**Notes on crystals of space group R3m: effective electron mass and mean nearest-neighbour distance**

Below are 9 crystals of space group R3m. For each, the effective electron mass and mean nearest-neighbour distance were calculated with PBE, using VASP.

| crystal | electron mass (mₑ) | mean nearest-neighbour distance (Å) |
|---|---|---|
| Mg2Zn5CdSe8 | 0.1 | 2.5109 |
| LiNO3 | 2.6 | 1.4018 |
| Zn7Se3S4 | 0.1 | 2.3879 |
| Al3GaSbAs3 | 0.1 | 2.5216 |
| Mg2TeS | 0.2 | 2.5566 |
| Mg2AsF | 0.1 | 2.2599 |
| CsRbPtBr3Cl3 | 0.8 | 2.7199 |
| MgAlGaO4 | 0.3 | 1.9460 |
| LiInS2 | 0.2 | 2.4271 |

Among these crystals, the mean nearest-neighbour distance of CsRbPtBr3Cl3 is largest, namely 2.7199 Å. That of LiNO3 is smallest, namely 1.4018 Å. In this table, the mean nearest-neighbour distance and the effective electron mass show no clear relation.